# Calculated mean nearest-neighbour distance and density of crystals of space group Pmmm

For 10 crystals of space group Pmmm, the mean nearest-neighbour distance and density were calculated with PBEsol, using VASP. The table collects the results. The mean atomic mass in the table follows from the formula alone and needs no calculation.

```
crystal,mean nearest-neighbour distance (Å),density (g/cm³),mean atomic mass (u)
Pb2TeSe,3.0913,8.33,155.2
GeSnTe2,3.0525,6.49,111.6
MnFeNiPt,2.5807,12.35,91.1
Cs2CdSnBr3Cl3,2.9180,4.20,84.3
ScHfGa4,2.6165,8.26,83.7
Hf3SnO8,2.1732,10.15,65.2
ZrHfO4,2.0825,7.37,55.6
Sn2BrNF4,2.1457,4.00,50.9
ZrSiGe2O8,1.8849,5.38,32.7
Ti4CN3,2.1069,5.39,30.7
```

As a rule, though not without exceptions, a higher mean atomic mass goes with a larger mean nearest-neighbour distance in this table. MnFeNiPt and Cs2CdSnBr3Cl3 go against the tendency. With 91.1 u against 84.3 u, the mean atomic mass of MnFeNiPt is higher, while its mean nearest-neighbour distance, 2.5807 Å, is smaller than that of Cs2CdSnBr3Cl3, 2.9180 Å.